## Crystals of space group Cc: band gaps

This brief covers 15 crystals of space group Cc. Their band gaps were calculated with HSE06, run in VASP. The crystal structures had been relaxed beforehand with PBEsol. Mean atomic masses are taken from the formulae, not from the calculations.

| crystal | band gap (eV) | mean atomic mass (u) |
|---|---|---|
| Si5GeN8 | 5.79 | 23.2 |
| Al2S3 | 4.00 | 30.0 |
| TiSiN2O | 3.80 | 24.0 |
| Ga2S3 | 3.02 | 47.1 |
| In2S3 | 2.66 | 65.2 |
| Cd4GeS6 | 2.51 | 65.0 |
| Cd4SnS6 | 2.24 | 69.2 |
| GaAl3As4 | 2.10 | 56.3 |
| AlInSe3 | 2.08 | 75.7 |
| Li2HgSiTeSe3 | 1.88 | 75.9 |
| Cd4Te3Se | 1.43 | 113.9 |
| Ag2GeS3 | 1.41 | 64.1 |
| BiSbS3 | 1.03 | 85.4 |
| Ga3InAs4 | 0.98 | 78.0 |
| CdPdO3 | 0.00 | 53.4 |

Where the band gap is larger, the mean atomic mass is mostly lower. Compare AlInSe3 with CdPdO3: the band gap is 2.08 eV against 0.00 eV, so larger for AlInSe3, while the mean atomic mass of AlInSe3 is higher, 75.7 u against 53.4 u. A similar band gap does not mean a similar mean atomic mass. For Cd4Te3Se and Ag2GeS3 the band gap is 1.43 eV and 1.41 eV, but the mean atomic mass is 113.9 u and 64.1 u.